# Crystals of space group P3m1 compared by c-axis Drude plasma energy, density, mean nearest-neighbour distance and basal-plane product of resistivity and mean free path

Each row of the table belongs to one of 16 crystals of space group P3m1 and shows its c-axis Drude plasma energy, density, mean nearest-neighbour distance and basal-plane product of resistivity and mean free path, as the unnamed code calculates them with r2SCAN.

<table>
<tr><th>crystal</th><th>c-axis Drude plasma energy (eV)</th><th>density (g/cm³)</th><th>mean nearest-neighbour distance (Å)</th><th>basal-plane product of resistivity and mean free path (×10⁻¹⁶ Ω m²)</th></tr>
<tr><td>NiCuRu2</td><td>5.0</td><td>10.76</td><td>2.5222</td><td>6.732</td></tr>
<tr><td>NbMoN</td><td>7.3</td><td>8.67</td><td>2.1313</td><td>7.232</td></tr>
<tr><td>CuAgSn2</td><td>8.1</td><td>8.16</td><td>2.7491</td><td>8.059</td></tr>
<tr><td>In2Ni2Au</td><td>4.2</td><td>10.72</td><td>2.5733</td><td>8.531</td></tr>
<tr><td>TiAl2Ag</td><td>3.4</td><td>5.30</td><td>2.7976</td><td>10.463</td></tr>
<tr><td>TiAl2Cu</td><td>2.9</td><td>4.58</td><td>2.6684</td><td>11.570</td></tr>
<tr><td>ZrHfAsC</td><td>2.6</td><td>9.14</td><td>2.4446</td><td>11.887</td></tr>
<tr><td>InAg2Au</td><td>7.4</td><td>11.67</td><td>2.9056</td><td>13.111</td></tr>
<tr><td>ZrWSi</td><td>2.9</td><td>9.22</td><td>2.5387</td><td>13.540</td></tr>
<tr><td>Ti2AlCu</td><td>1.5</td><td>5.01</td><td>2.6684</td><td>13.843</td></tr>
<tr><td>TaNb2WC2</td><td>4.7</td><td>11.71</td><td>2.1675</td><td>15.096</td></tr>
<tr><td>HfWSi</td><td>2.4</td><td>12.16</td><td>2.5436</td><td>17.785</td></tr>
<tr><td>Ru2SiGe3</td><td>2.7</td><td>7.32</td><td>2.4284</td><td>19.045</td></tr>
<tr><td>AlWCN</td><td>2.9</td><td>8.32</td><td>1.9563</td><td>22.685</td></tr>
<tr><td>TiWSi</td><td>2.3</td><td>9.01</td><td>2.5539</td><td>26.959</td></tr>
<tr><td>NbAlC2</td><td>1.9</td><td>4.78</td><td>2.0535</td><td>46.688</td></tr>
</table>

Of all entries, CuAgSn2 has the highest c-axis Drude plasma energy, at 8.1 eV, and Ti2AlCu the lowest c-axis Drude plasma energy, at 1.5 eV. When we move to crystals whose c-axis Drude plasma energy is higher, the basal-plane product of resistivity and mean free path mostly becomes smaller. Compare InAg2Au with In2Ni2Au: the c-axis Drude plasma energy is 7.4 eV for InAg2Au and 4.2 eV for In2Ni2Au, while the basal-plane product of resistivity and mean free path is 13.111 ×10⁻¹⁶ Ω m² and 8.531 ×10⁻¹⁶ Ω m². So the crystal with the higher c-axis Drude plasma energy here has the larger basal-plane product of resistivity and mean free path. Compare TaNb2WC2 with TiAl2Cu as well. Here the higher c-axis Drude plasma energy belongs to TaNb2WC2 (4.7 eV, while TiAl2Cu has 2.9 eV), and still TaNb2WC2 shows a larger basal-plane product of resistivity and mean free path, namely 15.096 ×10⁻¹⁶ Ω m² against 11.570 ×10⁻¹⁶ Ω m². The mean c-axis Drude plasma energy is 6.3 eV among the 3 crystals that contain silver, compared with 3.3 eV among the others. In the series TiWSi 2.3 eV, ZrWSi 2.9 eV, HfWSi 2.4 eV, only one element changes, moving down its group, but the c-axis Drude plasma energy neither rises nor falls throughout.